## Table of net spin moment per atom and band gap for crystals that contain barium

Below are net spin moment per atom and band gap for 10 crystals that contain barium. They come from calculations with r2SCAN, carried out in VASP 6.6.1.

| crystal | net moment per atom (μB) | band gap (eV) |
|---|---|---|
| BaSrNiWO6 (F-43m) | 0.20 | 2.52 |
| BaNi3O4 (Cmmm) | 0.25 | 0.00 |
| Ba2ZrRuO6 (P4/mmm) | 0.22 | 0.00 |
| Ba2LaRuO6 (R-3) | 0.30 | 1.00 |
| Ba3Ru2O7 (I4/mmm) | 0.36 | 0.00 |
| Ba2LaRuO6 (C2/m) | 0.30 | 0.98 |
| Ba2NbFeO6 (Fm-3m) | 0.50 | 1.01 |
| BaNi4O8 (R-3m) | 0.14 | 0.00 |
| BaMnO3 (R3m) | 0.20 | 2.22 |
| Ba4TiTa2FeO12 (I4/mmm) | 0.21 | 0.00 |

Net spin moment per atom and band gap do not appear to be connected in any clear way here. It should be kept in mind that calculations like these do not show which of the crystals can be made. Some have so far been described only on paper.